The table below lists the maximum gap near the Fermi level and change in volume per atom of 16 point defects in crystals that contain sulfur, all calculated with rev-vdW-DF2 in VASP 6.6.1.

| crystal | crystal structure | defect | max. gap near the Fermi level (eV) | change in volume (%) |
|---|---|---|---|---|
| Sn4Se5S3 | Cm | Bi-doped, cell of 24 atoms | 0.302 | 0.9 |
| GeS | Pnma | 12.5% Al | 0.327 | -1.0 |
| GeSb2S4 | R3m | 6.25% Cl, −0.8% biaxial strain in the (0001) plane | 0.348 | 4.8 |
| WS2 | P6_3/mmc | Zn-doped, cell of 24 atoms | 0.360 | 1.3 |
| Sn2H2S | C2/m | F-doped, cell of 30 atoms | 0.425 | -2.0 |
| GeSnSeS | Pm | 12.5% Bi | 0.492 | 0.8 |
| WSeS | P-6m2 | Cl-doped, cell of 24 atoms | 0.572 | 0.3 |
| WMo3Se3S5 | Pm | As-doped, cell of 24 atoms | 0.636 | -0.3 |
| WMoSe2S2 | P-6m2 | V-doped, cell of 24 atoms | 0.643 | -1.2 |
| WMoS4 | P-6m2 | 2.78% Cl | 0.740 | -0.2 |
| W2SeS3 | Cm | P-doped, cell of 36 atoms | 0.812 | -0.9 |
| TiZnAs2S8 | C2 | 6.25% P | 0.846 | 3.2 |
| Ga2SeS | R3m | I-doped, cell of 28 atoms | 0.916 | 2.3 |
| Sc2Ge2S5 | P-3m1 | Mg-doped, cell of 36 atoms | 0.992 | -0.2 |
| HgS | P3_221 | 8.33% Cd | 1.041 | -1.1 |
| HfSnS4 | P3m1 | Cl-doped, cell of 24 atoms | 1.050 | -0.4 |

The largest change in volume per atom belongs to GeSb2S4 with 6.25% Cl (4.8 %), the smallest change in volume per atom to F-doped Sn2H2S (-2.0 %). Knowing the maximum gap near the Fermi level of a crystal in this table tells you little about its change in volume per atom.